Each of the 11 crystals that contain lanthanum in the table was calculated with SevenNet-0 in SevenNet 0.13.0, and the columns give the density and maximum zone-centre phonon frequency without LO shift that came out.

| crystal | structure | density (g/cm³) | max. phonon at Γ, no LO shift (cm⁻¹) |
|---|---|---|---|
| La2ZnNiSb4 | P-4m2 | 7.295 | 159.4 |
| LaY4As5 | R-3m | 5.597 | 184.4 |
| Cs2LiLaCl6 | Fm-3m | 3.248 | 252.5 |
| LaLuTi2O6 | I-42m | 7.071 | 607.7 |
| CsLaSi2O6 | P4/mmm | 6.450 | 636.2 |
| SrLaInO4 | I4mm | 6.120 | 649.0 |
| LaTaSn2O6 | R-3 | 6.824 | 674.9 |
| LaAl2BiO6 | R32 | 7.459 | 712.5 |
| LaAl2Bi5O12 | Cm | 7.710 | 714.5 |
| LaAlO3 | I4/mcm | 6.380 | 730.1 |
| LaScGa2O6 | P4/mmm | 6.087 | 780.9 |

In this table the density and the maximum zone-centre phonon frequency without LO shift show no clear relation to each other. Of the crystals in the table, 8 contain oxygen. Their mean density is 6.763 g/cm³, while the others have a mean of 5.380 g/cm³.